**The calculated maximum atomic spin moment and maximum gap near the Fermi level of a set of gallium vacancies**

The table below lists the maximum atomic spin moment and maximum gap near the Fermi level of 6 gallium vacancies, all calculated with HSE06@PBE in GPAW 26.7.0. The crystal structures had already been relaxed with PBE before these calculations were made.

```
crystal,crystal structure,defect,max. spin moment of an atom (μB),max. gap near the Fermi level (eV)
Ga2SeS,–,"Ga vacancy (next to 1 Ga, 2 S and 1 Se), sheet, cell of 35 atoms",0.17,2.30
CsGaS2,C2/c,"Ga vacancy, cell of 31 atoms",0.20,2.80
GaAlN2,Pmc2_1,"Ga vacancy, cell of 31 atoms",0.23,2.18
Ga3InN4,Pm,"Ga vacancy (site 3 of 3), cell of 31 atoms",0.23,0.61
GaInN2,Pmc2_1,"Ga vacancy, cell of 31 atoms",0.24,0.62
GaN,wurtzite,"Ga vacancy, +4.5% biaxial strain in the (0001) plane, cell of 35 atoms",0.24,0.55
```

As a loose trend, the maximum atomic spin moment is smaller in those crystals whose maximum gap near the Fermi level is larger. The comparison of the Ga vacancy in CsGaS2 with the Ga vacancy in Ga2SeS goes against the trend. With 2.80 eV to 2.30 eV, the Ga vacancy in CsGaS2 has the larger maximum gap near the Fermi level, but with 0.20 μB to 0.17 μB, its maximum atomic spin moment is the larger of the two.